I ran PET-OMat-S calculations in UPET for 16 crystals of space group I-4 that contain nitrogen. The table gives their Poisson's ratio and minimum optical phonon frequency. Unlike the other columns, the mean atomic mass is fixed by the formula.

| crystal | Poisson's ratio | min. optical phonon at Γ (cm⁻¹) | mean atomic mass (u) |
|---|---|---|---|
| SiC5N8 | 0.226 | 276 | 14 |
| ZrSi4GeN8 | 0.331 | 85 | 28 |
| Ge5SnN8 | 0.287 | 107 | 42 |
| Zr5SiN8 | 0.371 | 79 | 43 |
| GeSn5N8 | 0.286 | 79 | 56 |
| ScAl2GaN4 | 0.295 | 219 | 28 |
| HfSi5N8 | 0.370 | 86 | 31 |
| Si4GePbN8 | 0.271 | 121 | 36 |
| Si5PbN8 | 0.277 | 126 | 33 |
| Al2GaBN4 | 0.225 | 275 | 24 |
| ZnBeGe2N4 | 0.229 | 191 | 34 |
| TiSi4GeN8 | 0.279 | 142 | 25 |
| HfSn5N8 | 0.326 | 67 | 63 |
| Hf5GeN8 | 0.368 | 70 | 77 |
| Sc2AlGaN4 | 0.323 | 220 | 30 |
| SiGe5N8 | 0.265 | 153 | 36 |

Poisson's ratio and minimum optical phonon frequency mostly move in opposite directions. Where the Poisson's ratio is higher, the minimum optical phonon frequency is usually lower. Sc2AlGaN4 is one case that doesn't fit. Its Poisson's ratio of 0.323 is higher than the 0.271 of Si4GePbN8. Its minimum optical phonon frequency of 220 cm⁻¹ is higher than the 121 cm⁻¹ of Si4GePbN8. Al2GaBN4 and ZnBeGe2N4 have nearly the same Poisson's ratio, 0.225 and 0.229. Their minimum optical phonon frequency differs clearly, 275 cm⁻¹ against 191 cm⁻¹. The 3 crystals that contain hafnium have a mean Poisson's ratio of 0.355. The others average 0.282.